Calculations with PET-OMat-S in UPET 0.3.1 were carried out for 8 crystals that contain lutetium, and the resulting formation energy and volume per atom are tabulated below. The mean atomic mass column follows directly from the formula, not from the calculations.

```json
[
  {"crystal": "LuInAu2", "structure": "Heusler", "mean atomic mass (u)": 171, "formation energy (eV/atom)": -0.682, "volume per atom (Å³)": 20.522},
  {"crystal": "LaLu3S4", "structure": "Pm-3m", "mean atomic mass (u)": 99, "formation energy (eV/atom)": -1.868, "volume per atom (Å³)": 21.058},
  {"crystal": "LuS2", "structure": "P4/nmm", "mean atomic mass (u)": 80, "formation energy (eV/atom)": -1.602, "volume per atom (Å³)": 18.709},
  {"crystal": "Lu2Ni3Si5", "structure": "Ibam", "mean atomic mass (u)": 67, "formation energy (eV/atom)": -0.751, "volume per atom (Å³)": 14.611},
  {"crystal": "LuSc4N5", "structure": "I4/m", "mean atomic mass (u)": 42, "formation energy (eV/atom)": -1.951, "volume per atom (Å³)": 11.924},
  {"crystal": "LuScC3N6", "structure": "Cm", "mean atomic mass (u)": 31, "formation energy (eV/atom)": -0.821, "volume per atom (Å³)": 11.691},
  {"crystal": "Cs3La2LuS6", "structure": "C2/m", "mean atomic mass (u)": 87, "formation energy (eV/atom)": -1.864, "volume per atom (Å³)": 31.406},
  {"crystal": "LaLuB4C4", "structure": "P4/m", "mean atomic mass (u)": 41, "formation energy (eV/atom)": -0.457, "volume per atom (Å³)": 10.706}
]
```

The mean atomic mass mostly increases along with the volume per atom. An exception is Cs3La2LuS6: its volume per atom is larger than that of LuInAu2 (31.406 Å³ against 20.522 Å³), yet its mean atomic mass is lower (87 u against 171 u).